The table lists the calculated distance to the site's neighbours and change in volume per atom of 15 gallium-doped crystals. All values were obtained with PBEsol in GPAW.

```
crystal,crystal structure,defect,mean distance to neighbours (Å),change in volume (%)
Si2Ge3C,P3m1,"Ga-doped, cell of 24 atoms",2.38,0.2
Ba2Ge,Pnma,"Ga-doped, cell of 24 atoms",3.56,0.2
Al5PtW2,P4/mmm,"Ga-doped, cell of 32 atoms",2.81,0.1
Li,hcp,"Ga-doped, cell of 72 atoms",2.90,-1.6
Si,R-3,"Ga-doped, cell of 32 atoms",2.45,0.1
HfAl3,I4/mmm,"Ga-doped, cell of 32 atoms",2.88,0.0
Al12W,Im-3,"Ga-doped, cell of 26 atoms",2.83,0.0
Ge,P6_3/mmc,"Ga-doped, cell of 32 atoms",2.43,-0.4
SiGe3Sn4,P3m1,"Ga-doped, cell of 32 atoms",2.48,-1.7
Si3Ge4Sn,P-43m,"Ga-doped, cell of 32 atoms",2.46,0.5
Ti2Zn3Ge3,C2/m,"Ga-doped, cell of 24 atoms",2.80,0.3
Zn2HgTe2Se,P3m1,"Ga-doped, cell of 24 atoms",2.68,1.5
Si2Ge3Sn,Cm,"Ga-doped, cell of 24 atoms",2.44,-2.1
SiGe3,P3m1,"Ga-doped, cell of 32 atoms",2.43,0.4
Si3Sn,P-4m2,"Ga-doped, cell of 32 atoms",2.41,-1.3
```

For the crystals in the table, the distance to the site's neighbours gives no clear indication of the change in volume per atom. With 1.5 %, Ga-doped Zn2HgTe2Se has the largest change in volume per atom of all crystals in the table, whereas the change in volume per atom of Ga-doped Si2Ge3Sn is smallest, at -2.1 %.